The minimum optical phonon frequency, band gap and volume per atom of crystals of space group P-4m2

For 8 crystals of space group P-4m2, the table gives the minimum optical phonon frequency, band gap and volume per atom. These are calculated values, obtained with PBEsol+D3(BJ) in GPAW 26.7.0.

| crystal | min. optical phonon at Γ (cm⁻¹) | band gap (eV) | volume per atom (Å³) |
|---|---|---|---|
| GaAl3N4 | 180 | 3.154 | 10.702 |
| KLiSnN2 | 97 | 0.692 | 16.409 |
| Al2AsP | 108 | 1.066 | 21.168 |
| ZnHgS2 | 41 | 0.572 | 21.567 |
| MgHgS2 | 49 | 1.189 | 23.275 |
| Al2SbP | 85 | 0.506 | 23.843 |
| In2AsP | 52 | 0.231 | 25.903 |
| InAlSb2 | 43 | 0.754 | 30.572 |

In general, crystals with a larger volume per atom have a lower minimum optical phonon frequency, although the relation is only approximate. One exception is In2AsP, with a volume per atom of 25.903 Å³ and a minimum optical phonon frequency of 52 cm⁻¹, compared with ZnHgS2, with a volume per atom of 21.567 Å³ and a minimum optical phonon frequency of 41 cm⁻¹. Its volume per atom is larger, but its minimum optical phonon frequency is higher.